The density, maximum zone-centre phonon frequency without LO shift and volume per atom given here for 6 crystals that contain boron were calculated, with MACE-MPA-0 as the method and MACE as the code. Unlike the other columns, the mean atomic mass is simply worked out from the formula.

```
crystal   structure  density (g/cm³)  max. phonon at Γ, no LO shift (cm⁻¹)  mean atomic mass (u)  volume per atom (Å³)
ScBAsP          R3m              3.7                                   517                    40                  18.4
ScMnBC         P4mm              4.7                                  1169                    31                  11.0
AlBSb2          R3m              4.9                                   458                    70                  23.9
AlGa4BN6         Cm              5.3                                   861                    33                  10.5
Sc5BN6          R32              3.5                                   736                    27                  12.6
GePbB2C        Ima2              6.5                                   970                    63                  15.9
```

The highest maximum zone-centre phonon frequency without LO shift belongs to ScMnBC, at 1169 cm⁻¹. The lowest belongs to AlBSb2, at 458 cm⁻¹. In most cases, the crystal with the larger volume per atom has the lower maximum zone-centre phonon frequency without LO shift. An example that does not fit is ScMnBC, whose volume per atom (11.0 Å³) is larger than that of AlGa4BN6 (10.5 Å³), although its maximum zone-centre phonon frequency without LO shift (1169 cm⁻¹) is higher than that of AlGa4BN6 (861 cm⁻¹).